For 12 crystals that contain oxygen, the maximum atomic spin moments were calculated with HSE06 in VASP 6.6.1. The results are given in the following table. The crystal structures used here had previously been relaxed with PBE. Unlike the other columns, the mean atomic mass derives from the chemical formula alone.

```
crystal              structure  mean atomic mass (u)  max. spin moment of an atom (μB)
LaCeTeO2                  I4mm                 87.73                             0.963
Ti2FeNiO6                   R3                 30.63                             3.676
ZrTi2MoO8                 C222                 34.24                             1.581
LiCoO2                  P4/mmm                 24.47                             3.171
CoNi2WO6                    R3                 45.62                             2.669
BaSrCu4B4O12              I422                 32.47                             0.700
EuTiO3        cubic perovskite                 49.56                             6.671
ZrTi2NbO8                 C222                 33.99                             0.443
CrInO3                     R3c                 42.96                             2.892
HfTi2MoO8                 P422                 41.51                             1.714
TiNbVO6                     Cm                 31.97                             1.811
BaSrDyTaO6               F-43m                 66.44                             4.907
```

The values of mean atomic mass do not follow those of maximum atomic spin moment in any recognizable pattern here.